# Crystals that contain hafnium: calculated formation energy, density and effective electron mass

For 17 crystals that contain hafnium, we calculated the formation energy, density and effective electron mass with r2SCAN, using VASP, and the results are collected in the table below. It should be kept in mind that the calculations say nothing about whether each of these crystals can actually be made, and some are known only on paper.

```
crystal                structure  formation energy (eV/atom)  density (g/cm³)  electron mass (mₑ)
NaHf2AlO6                 P4/mmm                       -2.66            6.489                0.32
Ba2SrHf4SnO12             I4/mmm                       -3.47            8.149                0.95
Ba2Sr2ZrHf3O12               P-1                       -3.71            7.449                0.57
CaHf2PbO6                   Amm2                       -3.26            8.597                0.77
HfSiGeSnO8                 I-4m2                       -2.40            6.540                0.29
Ba2ZrHfO6                  Fm-3m                       -3.70            7.255                0.51
Sc2HfGeO7                     Cm                       -3.28            5.059                1.75
MgSc2HfO6                   Imm2                       -3.53            5.407                0.95
HfGeO3          cubic perovskite                       -2.33            7.395                0.30
Sr3HfSnO7                   I4mm                       -3.11            6.432                0.45
HfSiO4                     F-43m                       -3.31            3.278                0.64
HfTiGeO6                    Imm2                       -2.64            7.539                0.68
HfCd2Cu4SnS8                Amm2                       -0.72            5.071                0.19
HfSiGePbO8                   P-1                       -2.27            7.864                0.37
BaSrHf2O6                  Fm-3m                       -3.73            7.959                0.48
ZrHf2SiO8                     P2                       -3.50            6.687                0.94
ZrHf2Ti2O10                  R3m                       -3.51            7.670                1.72
```

Across these crystals, knowing the formation energy says little about the density.